# Computed c-axis product of resistivity and mean free path and lattice parameter a for a set of crystals of space group P4mm that contain rhodium

The table lists the c-axis product of resistivity and mean free path and lattice parameter a of 8 crystals of space group P4mm that contain rhodium, calculated with PBEsol in GPAW.

| crystal | c-axis product of resistivity and mean free path (×10⁻¹⁶ Ω m²) | a (Å) |
|---|---|---|
| PtRhRu2 | 6.69 | 2.684 |
| Cu2PtRh | 11.28 | 2.696 |
| PtRhIr2 | 6.73 | 2.713 |
| PtRhMo2 | 17.69 | 2.718 |
| NbAlCoRh | 9.09 | 2.828 |
| TaAlCoRh | 9.25 | 2.835 |
| TiAlCoRh | 37.25 | 3.008 |
| HfAlCoRh | 32.07 | 3.124 |

Lattice parameter a ranges from 2.684 Å for PtRhRu2 to 3.124 Å for HfAlCoRh. As a rule, a larger lattice parameter a goes with a larger c-axis product of resistivity and mean free path, though not in every case. An exception: NbAlCoRh, with lattice parameter a 2.828 Å, has a c-axis product of resistivity and mean free path of 9.09 ×10⁻¹⁶ Ω m², while Cu2PtRh, with lattice parameter a 2.696 Å, has 11.28 ×10⁻¹⁶ Ω m². So NbAlCoRh has the larger lattice parameter a, but its c-axis product of resistivity and mean free path is smaller. The 4 crystals that contain platinum have a mean lattice parameter a of 2.703 Å, the others one of 2.949 Å.